This section reports the net spin moment per atom and band gap of 10 crystals that contain oxygen. The values were calculated with VASP, using HSE06. Prior to these calculations, the structures had been relaxed using r2SCAN. The mean atomic mass in the table is not a calculated result but follows from the chemical formula.

| crystal | net moment per atom (μB) | mean atomic mass (u) | band gap (eV) |
|---|---|---|---|
| ScNiO3 (R-3c) | 0.2 | 30.3 | 0.00 |
| MnSeO4 (Cmcm) | 0.8 | 33.0 | 2.77 |
| SrCaZrVO6 (F-43m) | 0.1 | 36.6 | 0.00 |
| Sr3Mn2O8 (R-3m) | 0.3 | 38.5 | 3.22 |
| ZnGa2In2CuO8 (Pm) | 0.1 | 44.7 | 1.91 |
| KLaRu2O6 (Imm2) | 0.0 | 47.6 | 0.00 |
| HfVO4 (Pc) | 0.2 | 48.9 | 2.54 |
| AlFeBi2O6 (R3) | 0.5 | 59.7 | 3.08 |
| Ba2GaOsO6 (Fm-3m) | 0.3 | 63.1 | 1.96 |
| ZrRuPb2O6 (P4/mmm) | 0.2 | 70.3 | 0.00 |

When the crystals are compared in pairs, the one with the larger net spin moment per atom usually also has the larger band gap. This does not hold for ScNiO3 compared with ZnGa2In2CuO8. With a larger net spin moment per atom, 0.2 μB versus 0.1 μB, ScNiO3 nonetheless has a smaller band gap, 0.00 eV versus 1.91 eV. No statement on the synthesis of these crystals is implied by the calculations, and a number of them are hypothetical.